The following table gives calculated values for the bulk modulus and Young's modulus of 9 crystals of four elements. All values come from PET-OMat-S calculations performed in UPET.

| crystal | structure | bulk modulus (GPa) | Young's modulus (GPa) |
|---|---|---|---|
| TiAl2GaSb4 | P-4m2 | 47 | 42.5 |
| Ga2In2AsP3 | Amm2 | 61 | 88.5 |
| Al2BAs2P | P3m1 | 84 | 126.5 |
| InNiAuSn | P3m1 | 86 | 77.7 |
| Zr2InFeCo | Cmmm | 125 | 140.2 |
| TiCoPt3Si10 | R3m | 131 | 106.9 |
| ZrTiSiGe | P2_1 | 133 | 188.4 |
| HfNb2VO8 | Pmmm | 203 | 205.5 |
| HfVWC3 | P3m1 | 286 | 447.6 |

A higher Young's modulus is usually accompanied by a higher bulk modulus in this table. Not every crystal fits. Ga2In2AsP3 has a higher Young's modulus than InNiAuSn (88.5 GPa against 77.7 GPa), but a lower bulk modulus (61 GPa against 86 GPa). The bulk modulus is highest for HfVWC3, with 286 GPa, and lowest for TiAl2GaSb4, with 47 GPa.